## Sheets that contain nitrogen: mean nearest-neighbour distance, ionisation energy, electron affinity and band gap

This table lists 10 sheets that contain nitrogen with their mean nearest-neighbour distance, ionisation energy, electron affinity and band gap. All values were calculated with PBEsol in GPAW.

| crystal | mean nearest-neighbour distance (Å) | ionisation energy (eV) | electron affinity (eV) | band gap (eV) |
|---|---|---|---|---|
| AlB3N4 | 1.497 | 5.67 | 1.48 | 4.19 |
| AlN | 1.804 | 5.42 | 2.46 | 2.96 |
| Al3P2N | 1.962 | 4.82 | 2.97 | 1.85 |
| Al4PN3 | 1.871 | 4.93 | 3.32 | 1.61 |
| GaN | 1.875 | 5.42 | 3.40 | 2.02 |
| B3P2N | 1.592 | 4.44 | 3.60 | 0.83 |
| B2PN | 1.567 | 5.52 | 3.82 | 1.70 |
| Al4P3N | 2.029 | 5.30 | 4.08 | 1.21 |
| BiSbN2F2 | 2.066 | 6.35 | 4.53 | 1.82 |
| ZrHfSn2N4Cl4 | 2.296 | 7.03 | 5.62 | 1.41 |

The largest electron affinity in the table belongs to ZrHfSn2N4Cl4, at 5.62 eV, and the smallest to AlB3N4, at 1.48 eV. Crystals with a larger electron affinity mostly have a smaller band gap, though not every pair follows this. One exception is BiSbN2F2: its electron affinity is larger than that of B3P2N (4.53 eV against 3.60 eV), yet its band gap is larger, at 1.82 eV against 0.83 eV.